This table contains calculated values of formation energy and lattice parameter c for 11 crystals of space group P6_3/mcm that contain tin. The calculations used PET-OMat-S and were carried out in UPET.

| crystal | formation energy (eV/atom) | c (Å) |
|---|---|---|
| Sc5Sn3 | −0.6920 | 6.09 |
| Zr5Sn3 | −0.5742 | 5.79 |
| Zr5AuSn3 | −0.6099 | 5.95 |
| La5Sn3 | −0.7091 | 6.92 |
| Hf5GaSn3 | −0.4759 | 5.84 |
| Th5Sn3 | −0.4816 | 6.48 |
| Hf5CoSn3 | −0.3981 | 5.77 |
| Lu5Sn3 | −0.6750 | 6.37 |
| Hf5CuSn3 | −0.3887 | 5.82 |
| Zr5CuSn3 | −0.5569 | 5.86 |
| Mn5Sn3 | 0.1699 | 5.22 |

Crystals with a larger lattice parameter c mostly have a lower formation energy. Th5Sn3 and Zr5AuSn3 deviate from this tendency. Th5Sn3 has the larger lattice parameter c of the two (6.48 Å against 5.95 Å), yet its formation energy is higher than that of Zr5AuSn3 (−0.4816 eV/atom against −0.6099 eV/atom). The comparison of Hf5GaSn3 with Zr5Sn3 gives a further deviation. Although the lattice parameter c of Hf5GaSn3 is larger (5.84 Å against 5.79 Å), the formation energy of Hf5GaSn3 is higher (−0.4759 eV/atom against −0.5742 eV/atom).